Computed density of states near the Fermi level and work function for a set of films that contain titanium

Here you find 11 films that contain titanium with their density of states near the Fermi level and work function, each calculated with PBEsol in SIESTA 5.4.2. You start from structures that were already relaxed with r2SCAN.

```json
[
  {"crystal": "Ti4Al3(0001)", "crystal structure": "P6_3/m", "film": "9.0 Å", "DOS within 0.2 eV of the Fermi level (states/eV per atom)": 1.13, "work function (eV)": 4.00},
  {"crystal": "LaTiO3(100)", "crystal structure": "Pnma", "film": "11.2 Å", "DOS within 0.2 eV of the Fermi level (states/eV per atom)": 0.43, "work function (eV)": 2.40},
  {"crystal": "Ti3MoSi2C6(100)", "crystal structure": "C2", "film": "9.7 Å", "DOS within 0.2 eV of the Fermi level (states/eV per atom)": 0.27, "work function (eV)": 3.76},
  {"crystal": "ZrHf3Ti2N6(100)", "crystal structure": "C2/m", "film": "9.4 Å", "DOS within 0.2 eV of the Fermi level (states/eV per atom)": 0.37, "work function (eV)": 2.75},
  {"crystal": "ZrTiCN(110)", "crystal structure": "P4/mmm", "film": "6.7 Å", "DOS within 0.2 eV of the Fermi level (states/eV per atom)": 0.30, "work function (eV)": 2.97},
  {"crystal": "TiCu2AgW(110)", "crystal structure": "I4mm", "film": "5.7 Å", "DOS within 0.2 eV of the Fermi level (states/eV per atom)": 1.28, "work function (eV)": 3.90},
  {"crystal": "HfTi3(0001)", "crystal structure": "P6_3/mmc", "film": "9.3 Å", "DOS within 0.2 eV of the Fermi level (states/eV per atom)": 1.59, "work function (eV)": 3.86},
  {"crystal": "HfTiNbN3(11-20)", "crystal structure": "P3m1", "film": "4.6 Å", "DOS within 0.2 eV of the Fermi level (states/eV per atom)": 0.58, "work function (eV)": 3.26},
  {"crystal": "Ti2N(110)", "crystal structure": "rutile", "film": "13.9 Å", "DOS within 0.2 eV of the Fermi level (states/eV per atom)": 0.75, "work function (eV)": 2.98},
  {"crystal": "Ti2NbN3(001)", "crystal structure": "I4/mmm", "film": "19.2 Å", "DOS within 0.2 eV of the Fermi level (states/eV per atom)": 0.44, "work function (eV)": 3.16},
  {"crystal": "TiTa4Mo5(110)", "crystal structure": "P4/mmm", "film": "9.0 Å", "DOS within 0.2 eV of the Fermi level (states/eV per atom)": 0.93, "work function (eV)": 4.38}
]
```

Of all entries, TiTa4Mo5(110) shows the largest work function (4.38 eV) and LaTiO3(100) the smallest (2.40 eV). In general, a higher density of states near the Fermi level goes with a larger work function in this table. LaTiO3(100) does not fit this tendency: its density of states near the Fermi level is higher than that of Ti3MoSi2C6(100) (0.43 states/eV per atom against 0.27 states/eV per atom), yet its work function is smaller, 2.40 eV against 3.76 eV. If you average the work function over the 5 crystals that contain nitrogen, you get 3.02 eV. For the remaining crystals you get 3.72 eV.